For 17 crystals that contain nitrogen, density and effective electron mass were calculated with r2SCAN in VASP and are tabulated below.

| crystal | density (g/cm³) | electron mass (mₑ) |
|---|---|---|
| Hf2GeN4 (P-3m1) | 8.5 | 0.30 |
| AuSi2N3 (Cmc2_1) | 7.4 | 1.29 |
| InAlN2 (R-3m) | 6.8 | 0.20 |
| Y2ScInN4 (I-4m2) | 6.1 | 0.35 |
| Si3Ge3N8 (Imm2) | 5.4 | 0.36 |
| YSc4InN6 (P2/m) | 5.3 | 0.31 |
| Si4GePbN8 (Pm) | 5.1 | 0.56 |
| ScAl6Ga4InN12 (P1) | 4.7 | 0.27 |
| Ge2N2O (Cmc2_1) | 4.5 | 0.32 |
| Ca4HfN4 (P-1) | 4.3 | 0.42 |
| Al3GaPN3 (Pm) | 3.7 | 0.24 |
| ZnCN2 (I-42d) | 3.3 | 0.76 |
| ScAlN2 (P3m1) | 3.3 | 1.12 |
| B3PN2 (Imm2) | 3.3 | 0.33 |
| ZrTiSi2N4O2 (P1) | 3.3 | 2.62 |
| Al2GaP2N (P3m1) | 3.2 | 0.22 |
| B2PN (Pmn2_1) | 3.2 | 0.61 |

In this set, the effective electron mass does not follow the density in any clear way. The 4 crystals that contain silicon have a mean effective electron mass of 1.21 mₑ, the others one of 0.42 mₑ. The effective electron mass spans from 0.20 mₑ for InAlN2 to 2.62 mₑ for ZrTiSi2N4O2.